# Table of density and mean nearest-neighbour distance for crystals of space group P-3m1

This table gives the density and mean nearest-neighbour distance for 13 crystals of space group P-3m1. The values come from calculations with rev-vdW-DF2, done in CP2K. The mean atomic mass in the table was not calculated. It is taken from the formula.

| crystal | density (g/cm³) | mean nearest-neighbour distance (Å) | mean atomic mass (u) |
|---|---|---|---|
| ZrTi2C3 | 5.553 | 2.214 | 37 |
| ZrTi2N3 | 6.094 | 2.164 | 38 |
| Zr2SiN3 | 6.560 | 2.105 | 42 |
| CaZn2P2 | 4.019 | 2.539 | 47 |
| SrZn2P2 | 4.490 | 2.587 | 56 |
| BaZn2P2 | 4.863 | 2.642 | 66 |
| ZrHf2C3 | 10.614 | 2.322 | 81 |
| HfWS4 | 6.857 | 2.485 | 82 |
| Sc4GeTe7 | 5.324 | 2.904 | 95 |
| HfSn3Se8 | 6.046 | 2.732 | 97 |
| NbTe | 7.822 | 2.816 | 110 |
| Hf2TeSe3 | 7.423 | 2.720 | 120 |
| GeBi4Te7 | 7.228 | 3.121 | 150 |

The mean nearest-neighbour distance is largest for GeBi4Te7, with 3.121 Å. It is smallest for Zr2SiN3, with 2.105 Å. As a tendency, the mean nearest-neighbour distance is larger in crystals whose mean atomic mass is higher. This does not hold for every pair.

Hf2TeSe3 does not fit the pattern when set beside Sc4GeTe7. Its mean atomic mass is higher (120 u against 95 u). Its mean nearest-neighbour distance is smaller (2.720 Å against 2.904 Å). Along CaZn2P2 2.539 Å, SrZn2P2 2.587 Å, BaZn2P2 2.642 Å, one element is replaced by the next one down its group. Each step raises the mean nearest-neighbour distance.